For 7 crystals that contain phosphorus we compute the median optical transition energy and extinction coefficient at 589 nm with mBJ, using VASP 6.6.1, and collect the results in the table below. Before these calculations, we relax the crystal structures with HSE06. Unlike the other columns, the mean atomic mass requires no calculation, since the formula determines it.

```
crystal           median optical transition energy (eV)  mean atomic mass (u)  extinction coefficient at 589 nm
BeGeP2 (I-42d)                                      5.3                    36                              0.00
BP (zinc blende)                                    6.8                    21                              0.00
MgGeP2 (I-42d)                                      5.1                    40                              0.00
B2AsP (P-4m2)                                       6.5                    32                              0.00
Mg3BeGe4P8 (C2)                                     5.1                    39                              0.01
MgBeGe2P4 (I-4)                                     5.2                    38                              0.01
MgBe3Ge4P8 (C2)                                     5.2                    37                              0.00
```

Crystals with a higher mean atomic mass mostly have a lower median optical transition energy. A mean median optical transition energy of 5.2 eV characterizes the 4 crystals that contain magnesium, compared with 6.2 eV for the others.